# Table of change in volume per atom, density of states near the Fermi level and distance to the site's neighbours for point defects in crystals that contain silicon

I calculated the change in volume per atom, density of states near the Fermi level and distance to the site's neighbours for 9 point defects in crystals that contain silicon with PBE, using VASP, and list the results below.

| crystal | crystal structure | defect | change in volume (%) | DOS within 0.4 eV of the Fermi level (states/eV per atom) | mean distance to neighbours (Å) |
|---|---|---|---|---|---|
| Si3GeSnC3 | P3m1 | P-doped, cell of 32 atoms | −0.017 | 0.18 | 1.828 |
| WSi3C4 | P3m1 | 5.56% Al | 0.722 | 0.25 | 2.002 |
| Ni3PtSi8 | P4/mmm | Fe-doped, cell of 24 atoms | −1.249 | 0.25 | 2.329 |
| NiSi2 | fluorite | 12.5% Zn | 3.573 | 0.32 | 2.476 |
| Co2NiSi6 | P-3m1 | 4.17% In | 2.296 | 0.27 | 2.485 |
| PdPtSi | half-Heusler | Au-doped, cell of 24 atoms | 1.053 | 0.43 | 2.542 |
| W4Si7Ge | Pm | 7.14% In | 2.813 | 0.21 | 2.744 |
| Zr3Ti4PdSi8 | Pm | 25% Sc | 2.179 | 0.56 | 2.751 |
| ZrTiSi2Ge2 | P2 | 25% Hf | 1.441 | 0.35 | 2.851 |

Zr3Ti4PdSi8 with 25% Sc has the highest density of states near the Fermi level in the table, at 0.56 states/eV per atom, and P-doped Si3GeSnC3 the lowest, at 0.18 states/eV per atom. I see a general tendency for density of states near the Fermi level and distance to the site's neighbours to increase together. NiSi2 with 12.5% Zn goes against this. Its density of states near the Fermi level is higher than that of W4Si7Ge with 7.14% In (0.32 states/eV per atom against 0.21 states/eV per atom), yet its distance to the site's neighbours is smaller (2.476 Å against 2.744 Å).